Mean nearest-neighbour distance and surface energy computed for films that contain germanium

The mean nearest-neighbour distance and surface energy given below for 6 films that contain germanium come from calculations with PET-OMat-S in UPET 0.3.1.

<table>
<tr><th>crystal</th><th>crystal structure</th><th>film</th><th>mean nearest-neighbour distance (Å)</th><th>surface energy (J/m²)</th></tr>
<tr><td>CoCuGe2(100)</td><td>Pmn2_1</td><td>8.7 Å</td><td>2.36</td><td>1.28</td></tr>
<tr><td>TiAgGe(10-10)</td><td>P-62m</td><td>5.8 Å</td><td>2.62</td><td>1.30</td></tr>
<tr><td>NiPdGe(100)</td><td>P4/nmm</td><td>3.6 Å</td><td>2.45</td><td>1.37</td></tr>
<tr><td>FeCo2Ge(110)</td><td>Heusler</td><td>8.0 Å</td><td>2.43</td><td>1.57</td></tr>
<tr><td>GeO2(001)</td><td>I4_1/amd</td><td>9.1 Å</td><td>1.90</td><td>1.68</td></tr>
<tr><td>WSiGe(110)</td><td>I4mm</td><td>11.5 Å</td><td>2.58</td><td>1.69</td></tr>
</table>

Of all the crystals listed, WSiGe(110) has the highest surface energy (1.69 J/m²) and CoCuGe2(100) the lowest (1.28 J/m²). We see no clear connection between the surface energy and the mean nearest-neighbour distance among these crystals.